Calculated values of change in volume per atom and distance to the site's neighbours across silicon-doped crystals

Using PBE as implemented in VASP 6.6.1, we computed the change in volume per atom and distance to the site's neighbours of 11 silicon-doped crystals. The table below summarizes these values.

```
crystal    crystal structure                      defect  change in volume (%)  mean distance to neighbours (Å)
NbPO5                 P4/nmm  Si-doped, cell of 28 atoms                  0.57                             1.63
ScPO4               I4_1/amd  Si-doped, cell of 36 atoms                  0.87                             1.64
B3PN2                     Cm  Si-doped, cell of 36 atoms                  6.63                             1.68
AlGaO3                   R32  Si-doped, cell of 40 atoms                  1.15                             1.85
Al2BAs3                 P3m1  Si-doped, cell of 24 atoms                 -0.57                             2.00
BaMn2As2              I4/mmm  Si-doped, cell of 25 atoms                 -0.06                             2.35
AlNi               CsCl type  Si-doped, cell of 32 atoms                 -0.59                             2.44
Al2GaAs2P               P3m1  Si-doped, cell of 24 atoms                  0.05                             2.45
Al2GaSb3                Imm2  Si-doped, cell of 30 atoms                 -1.86                             2.46
TiAs                P6_3/mmc  Si-doped, cell of 32 atoms                 -0.33                             2.50
Ag                       fcc  Si-doped, cell of 27 atoms                 -0.49                             2.91
```

The values of the change in volume per atom span from -1.86 %, found for Si-doped Al2GaSb3, to 6.63 %, found for Si-doped B3PN2. Crystals with a larger change in volume per atom tend to have a smaller distance to the site's neighbours. The trend does not hold for Si-doped Al2GaAs2P and Si-doped Al2BAs3. Although the change in volume per atom of Si-doped Al2GaAs2P, 0.05 %, is larger than that of Si-doped Al2BAs3, -0.57 %, its distance to the site's neighbours is larger, at 2.45 Å against 2.00 Å. Si-doped TiAs and Si-doped AlNi likewise do not follow the pattern: with a change in volume per atom of -0.33 %, Si-doped TiAs lies above Si-doped AlNi at -0.59 %, but the distance to the site's neighbours of Si-doped TiAs, 2.50 Å, is larger than the 2.44 Å found for Si-doped AlNi. The 4 crystals that contain phosphorus have a mean change in volume per atom of 2.03 %, while the others average -0.39 %.